# Calculated volume per atom and density of states near the Fermi level of crystals that contain copper

For 8 crystals that contain copper, volume per atom and density of states near the Fermi level were calculated with r2SCAN+rVV10 using VASP. The results are given below.

```
crystal              volume per atom (Å³)  DOS within 0.2 eV of the Fermi level (states/eV per atom)
CuO2 (R-3m)                           9.6                                                        0.9
Cu2O (antifluorite)                  10.9                                                        1.3
Cu3Pd (Cu3Au type)                   12.3                                                        0.3
MgCdCu2O4 (P4mm)                     12.7                                                        0.2
CuPd2Sn (Heusler)                    15.3                                                        0.4
CuS2 (R-3m)                          16.2                                                        0.6
CuSn3O4 (P4mm)                       16.3                                                        0.2
CuAg2Sn (Heusler)                    17.2                                                        0.2
```

Separating the 3 crystals that contain tin from the others gives mean densities of states near the Fermi level of 0.3 states/eV per atom and 0.7 states/eV per atom, respectively. Crystals with a larger volume per atom tend to have a lower density of states near the Fermi level. CuS2 and Cu3Pd do not follow this tendency. CuS2 has the larger volume per atom (16.2 Å³ against 12.3 Å³), but its density of states near the Fermi level is higher (0.6 states/eV per atom against 0.3 states/eV per atom).